**Table of minimum direct gap, surface energy and ionisation energy for films that contain zinc**

This table holds calculated minimum direct gap, surface energy and ionisation energy for 10 films that contain zinc. I ran the calculations in GPAW 26.7.0 at the PBE level.

```
crystal,crystal structure,film,minimum direct gap (eV),surface energy (J/m²),ionisation energy (eV)
Zn3CdHg2Se6(010),Cm,12.7 Å,0.932,0.2,5.6
ZnCd2Se2S(010),Cm,4.2 Å,2.079,0.2,5.9
MgZnO2(001),I4_1/amd,8.6 Å,2.609,0.7,4.6
Zn2CdSe2S(010),Cm,4.1 Å,2.281,0.2,5.9
ZnAs(100),Pbca,8.6 Å,0.886,0.4,5.0
ZnSnAsP(010),Cc,4.1 Å,1.312,0.5,5.2
ZnSnO3(100),C2/m,6.3 Å,0.631,0.6,6.2
Zn2CdHgS4(11-20),P3m1,4.0 Å,2.176,0.2,6.0
MgZn4CdO6(010),Cm,15.1 Å,1.153,0.9,6.3
MgZnCdO3(11-20),P3m1,6.7 Å,1.343,1.0,5.6
```

There is no clear tendency linking the surface energy with the minimum direct gap among these crystals.